Calculated Young's moduli: crystals that contain iron

Calculations with PET-OMat-S in UPET gave Young's moduli for 21 crystals that contain iron. The table collects the results. The column of mean atomic mass needs no calculation. The formula fixes it.

| crystal | structure | mean atomic mass (u) | Young's modulus (GPa) |
|---|---|---|---|
| FeW3 | Fm-3m | 151.8 | 217.89 |
| FeNiPt2 | P2/m | 126.2 | 227.57 |
| Fe2PtRu | P4/mmm | 102.0 | 231.91 |
| MnFeNi4Pt2 | I4/mmm | 92.0 | 240.19 |
| FeRu3 | Cu3Au type | 89.8 | 390.19 |
| FeTeSe | Pmn2_1 | 87.5 | 183.59 |
| Mn3Fe5Pt2 | R-3m | 83.4 | 88.25 |
| GaTlFe2Co4 | R-3m | 77.7 | 155.12 |
| Fe2SbAs | Amm2 | 77.1 | 134.06 |
| Nb2Fe8WMo | P3m1 | 76.0 | 220.59 |
| CeFeCoP2 | I-4m2 | 63.4 | 142.94 |
| Fe2Co3Ni3 | P4mm | 58.1 | 221.57 |
| Fe2Co2Ni | I4mm | 57.6 | 133.18 |
| Fe4CoNi2 | R-3m | 57.1 | 131.05 |
| Fe2Ni | Cmcm | 56.8 | 140.73 |
| MnFe4Co | Pm | 56.2 | 211.24 |
| Ti2FeCo | Heusler | 52.6 | 172.16 |
| La4Al3FeO12 | Im-3m | 44.2 | 288.09 |
| MnFeP2 | Cc | 43.2 | 281.82 |
| CaFe4HgO8 | R3m | 42.3 | 132.78 |
| FeCoB2 | Pmma | 34.1 | 358.80 |

At 390.19 GPa, FeRu3 has the highest Young's modulus in the table. At the other end stands Mn3Fe5Pt2, with 88.25 GPa. In this table the Young's modulus and the mean atomic mass show no clear relation. The crystals FeW3 and Nb2Fe8WMo have nearly the same Young's modulus, 217.89 GPa and 220.59 GPa. Their mean atomic mass differs clearly, with 151.8 u for FeW3 and 76.0 u for Nb2Fe8WMo.